The entries in the table are the density and density of states near the Fermi level of 12 crystals that contain niobium, computed with PBEsol in VASP. The mean atomic mass is simply obtained from the formula, whereas the other values come from the calculations.

| crystal | structure | density (g/cm³) | mean atomic mass (u) | DOS within 0.2 eV of the Fermi level (states/eV per atom) |
|---|---|---|---|---|
| Sc5Nb | Pmm2 | 4.01 | 53 | 1.4 |
| YNbCS | R3m | 6.09 | 56 | 0.3 |
| ZrNbSi2 | Pmc2_1 | 6.18 | 60 | 0.5 |
| ZrNbC2 | P-3m1 | 6.93 | 52 | 0.4 |
| HfTaNbSi6 | P2 | 7.75 | 69 | 0.2 |
| TiNb4N5 | C2/m | 7.92 | 49 | 0.4 |
| Nb2MoCN2 | P3m1 | 8.47 | 54 | 0.2 |
| Nb3Ge | Pm-3n | 8.78 | 88 | 1.3 |
| NbW2Si5Ge | I4mm | 8.91 | 75 | 0.2 |
| TaNb2N3 | P-3m1 | 10.77 | 68 | 0.4 |
| Ta2NbPN2 | Pm | 10.83 | 86 | 0.2 |
| Ta3Nb2N5 | Cm | 12.45 | 80 | 0.1 |

Of the crystals listed, Ta3Nb2N5 has the highest density, 12.45 g/cm³, and Sc5Nb the lowest, 4.01 g/cm³. On the whole, the mean atomic mass is higher where the density is higher. An exception is found in TiNb4N5 and YNbCS, where the crystal with the higher density, TiNb4N5 (7.92 g/cm³ against 6.09 g/cm³), has the lower mean atomic mass, 49 u against 56 u. Although the atoms of YNbCS are heavier, it is the less dense of the two, because they take up more room: the volume per atom is 15.4 Å³ for YNbCS against 10.3 Å³ for TiNb4N5. Since density is the mean atomic mass divided by the volume per atom, the larger volume more than offsets the heavier atoms. In density, TaNb2N3 and Ta2NbPN2 hardly differ (10.77 g/cm³ against 10.83 g/cm³). In mean atomic mass, however, they are well apart, at 68 u and 86 u. The mean density is 10.45 g/cm³ for the 4 crystals that contain tantalum and 7.16 g/cm³ for all other crystals in the table.